**Crystals that contain sulfur: mean nearest-neighbour distance and minimum direct gap**

Using VASP with rSCAN, the mean nearest-neighbour distance and minimum direct gap were calculated for 11 crystals that contain sulfur, and the results are collected in the table below. Unlike the other columns, the mean atomic mass was not calculated in the runs but simply worked out from the formula.

| crystal | structure | mean nearest-neighbour distance (Å) | minimum direct gap (eV) | mean atomic mass (u) |
|---|---|---|---|---|
| ZnS | zinc blende | 2.33 | 2.7 | 49 |
| Au2S | Pn-3m | 2.28 | 2.4 | 142 |
| GeSnSeS3 | P1 | 2.28 | 2.3 | 61 |
| Zn5TeSeS3 | Imm2 | 2.40 | 1.7 | 63 |
| CdS | P6_3mc | 2.55 | 1.5 | 72 |
| MgS2 | P6_3/mmc | 2.25 | 1.4 | 29 |
| HgPbS2 | R-3m | 2.84 | 1.1 | 118 |
| NaLaTi2S6 | Amm2 | 2.43 | 0.8 | 45 |
| Pb5SeS4 | I4/mmm | 2.97 | 0.6 | 124 |
| Cd2TeS | P3m1 | 2.62 | 0.4 | 96 |
| CdHgSeS | P3m1 | 2.59 | 0.2 | 106 |

Of the crystals in the table, ZnS has the largest minimum direct gap, at 2.7 eV, and CdHgSeS has the smallest minimum direct gap, at 0.2 eV. As a rough trend, the minimum direct gap is smaller for crystals whose mean nearest-neighbour distance is larger. ZnS and MgS2 go against this tendency. ZnS has the larger mean nearest-neighbour distance of the two (2.33 Å against 2.25 Å), but its minimum direct gap (2.7 eV) is larger than that of MgS2 (1.4 eV). A further exception is HgPbS2. Its mean nearest-neighbour distance is larger than that of CdHgSeS (2.84 Å compared with 2.59 Å), yet its minimum direct gap (1.1 eV) is larger than that of CdHgSeS (0.2 eV).